Below are 7 crystals of space group I4/mmm with their degree of spin polarisation near the Fermi level and maximum zone-centre phonon frequency without LO shift, each calculated with PBE using the unnamed code.

```
crystal,degree of spin polarisation (%),"max. phonon at Γ, no LO shift (cm⁻¹)"
La2NiS4,49.89,273.6
FeNi2,57.23,280.1
Mn2Au,8.37,252.9
Mn2Ni,25.51,287.6
CePd2P2,61.25,399.1
FePt2,30.85,254.4
Ni2Pt,70.81,245.9
```

There is no evident relation between degree of spin polarisation near the Fermi level and maximum zone-centre phonon frequency without LO shift in these data.